Below, 10 crystals of space group R3m that contain carbon are listed together with their elastic constant C12 and minimum optical phonon frequency. All values were obtained from calculations with SevenNet-l3i5 in SevenNet.

| crystal | C12 (GPa) | min. optical phonon at Γ (cm⁻¹) |
|---|---|---|
| NbSi7C8 | 133.54 | 64.7 |
| ZrNbSiC | 102.66 | 154.1 |
| Ti2Ta5SiC6 | 152.79 | 49.7 |
| Si7GeC8 | 143.66 | 81.9 |
| GePb2C | 32.29 | 36.2 |
| GeSn2C | 64.51 | 34.2 |
| TaNbSiC | 100.28 | 138.9 |
| TiSiC2 | 102.87 | 137.9 |
| TaMoSiC | 106.04 | 120.1 |
| TiMoC | 133.55 | 206.4 |

The minimum optical phonon frequency shows no clear dependence on the elastic constant C12 among these crystals. Among the crystals listed, TiMoC has the highest minimum optical phonon frequency, at 206.4 cm⁻¹, and GeSn2C the lowest, at 34.2 cm⁻¹.

Although the elastic constant C12 is almost equal for NbSi7C8 (133.54 GPa) and TiMoC (133.55 GPa), the minimum optical phonon frequency differs markedly, being 64.7 cm⁻¹ and 206.4 cm⁻¹ respectively. A mean minimum optical phonon frequency of 50.8 cm⁻¹ is found for the 3 crystals that contain germanium. The others average 124.5 cm⁻¹.